Crystals of the NiAs type: bulk modulus, Young's modulus, density and lattice parameter c

This table gives bulk modulus, Young's modulus, density and lattice parameter c for 11 crystals of the NiAs type. Calculations done in UPET 0.3.1 at the PET-OMAD-S level.

| crystal | bulk modulus (GPa) | Young's modulus (GPa) | density (g/cm³) | c (Å) |
|---|---|---|---|---|
| CdTe | 53 | 20.2 | 7.27 | 6.94 |
| GaSb | 63 | 22.2 | 6.77 | 6.73 |
| CdSe | 69 | 34.8 | 7.01 | 6.56 |
| CdS | 78 | 44.2 | 5.99 | 6.37 |
| SiSn | 67 | 63.0 | 5.50 | 6.92 |
| CdO | 133 | 71.8 | 8.08 | 5.73 |
| AlP | 110 | 105.3 | 3.03 | 5.72 |
| InN | 162 | 118.0 | 8.24 | 5.64 |
| SrO | 87 | 123.0 | 5.20 | 6.16 |
| NbAs | 152 | 222.3 | 8.07 | 6.91 |
| NbP | 179 | 261.8 | 6.61 | 6.68 |

The Young's modulus of NbP is the highest here, 261.8 GPa. That of CdTe is the lowest, 20.2 GPa. Most crystals here follow one pattern. The higher the bulk modulus, the higher the Young's modulus. A few break it. CdO and SrO go against this. Bulk modulus: 133 GPa for CdO, 87 GPa for SrO. Young's modulus: 71.8 GPa for CdO, 123.0 GPa for SrO. So CdO has the higher bulk modulus but the lower Young's modulus. Young's modulus along one group of the periodic table: CdO 71.8 GPa, CdS 44.2 GPa, CdSe 34.8 GPa, CdTe 20.2 GPa. Steady fall.